### Net spin moment per atom and volume per atom computed for crystals of space group P-6m2

The following table gives calculated values of net spin moment per atom and volume per atom for 10 crystals of space group P-6m2. All calculations used PBEsol and were run in VASP 6.6.1.

```
crystal	net moment per atom (μB)	volume per atom (Å³)
NiCu9	0.009	11.238
MgNiO2	0.112	10.433
Cr4AlSnC2	0.120	11.616
CoRu2Mo	0.327	13.178
V3Mn3SnPb	0.329	14.443
YFeNiPt3	0.453	16.198
Fe2SiGe	0.572	13.149
YFeNi4	0.636	13.258
MnIn2FeO6	0.853	11.687
Cr3Te2Se	1.961	20.894
```

- At one end of the net spin moment per atom range stands Cr3Te2Se with 1.961 μB. At the other end stands NiCu9 with 0.009 μB.
- A larger volume per atom mostly goes with a larger net spin moment per atom in this table.
- The trend does not hold for every pair. V3Mn3SnPb has the larger volume per atom (14.443 Å³ against 11.687 Å³), yet its net spin moment per atom is smaller than that of MnIn2FeO6 (0.329 μB against 0.853 μB).